The table below lists the mean nearest-neighbour distance, formation energy and density of 10 crystals of three elements, calculated with PBEsol in GPAW 26.7.0. No calculation is needed for the mean atomic mass, which is fixed by the formula of each crystal.

| crystal | structure | mean nearest-neighbour distance (Å) | formation energy (eV/atom) | density (g/cm³) | mean atomic mass (u) |
|---|---|---|---|---|---|
| NaAlGa | P4/nmm | 2.8175 | −0.06 | 3.1 | 40 |
| TaCrAl10 | P312 | 2.7153 | −0.13 | 4.6 | 42 |
| Si3Ge5Sn4 | Cm | 2.4758 | 0.08 | 5.0 | 77 |
| Ti7NbC4 | R3m | 2.0928 | −0.68 | 5.0 | 40 |
| Co4NiSi10 | Immm | 2.2960 | −0.56 | 5.0 | 38 |
| ZnGeN2 | Pna2_1 | 1.9061 | −0.30 | 6.1 | 42 |
| PtRuS4 | Cmmm | 2.3178 | −0.22 | 6.7 | 71 |
| Ni4SiGe | P-6m2 | 2.3261 | −0.44 | 8.4 | 56 |
| Hf3SnO8 | I-42m | 2.0372 | −3.06 | 9.7 | 65 |
| TaCoRu2 | P4/mmm | 2.6694 | −0.20 | 13.6 | 111 |

Where a crystal has a higher formation energy than another, its mean nearest-neighbour distance is in most cases larger as well. Exceptions exist, such as Si3Ge5Sn4 compared with TaCrAl10. The formation energy of Si3Ge5Sn4 (0.08 eV/atom) is higher than that of TaCrAl10 (−0.13 eV/atom), but its mean nearest-neighbour distance (2.4758 Å) is smaller than 2.7153 Å. Of all entries, Si3Ge5Sn4 has the highest formation energy, at 0.08 eV/atom, while Hf3SnO8 has the lowest formation energy, at −3.06 eV/atom.